Computed values for zinc-doped crystals: change in volume per atom, substitution energy and distance to the site's neighbours

Here is what I got for 7 zinc-doped crystals. The table lists their change in volume per atom, substitution energy and distance to the site's neighbours, all calculated with SevenNet-l3i5 in SevenNet 0.13.0.

| crystal | crystal structure | defect | change in volume (%) | substitution energy (eV) | mean distance to neighbours (Å) |
|---|---|---|---|---|---|
| AlInCu2S4 | I-4 | Zn-doped, cell of 32 atoms | 0.8 | -0.3 | 2.36 |
| InAgSe2 | I-42d | Zn-doped, cell of 32 atoms | -0.5 | -0.7 | 2.54 |
| HfFe2 | cubic Laves | Zn-doped, cell of 24 atoms | 0.5 | 0.5 | 2.51 |
| Al3GaO6 | Cm | Zn-doped, cell of 40 atoms | 0.8 | 2.8 | 2.10 |
| Hf4AlInC2 | P-6m2 | Zn-doped, cell of 32 atoms | -1.1 | 0.5 | 3.21 |
| InPbTe2 | R-3m | Zn-doped, cell of 28 atoms | -1.6 | 0.4 | 2.98 |
| AlGa2Sb3 | Cm | Zn-doped, cell of 24 atoms | -0.3 | 0.0 | 2.66 |

I get the highest substitution energy for Zn-doped Al3GaO6, 2.8 eV, and the lowest substitution energy for Zn-doped InAgSe2, -0.7 eV. In this set, the substitution energy and the change in volume per atom don't seem to be connected in any obvious way. I get a mean substitution energy of 0.0 eV for the 4 crystals that contain indium and 1.1 eV for all others.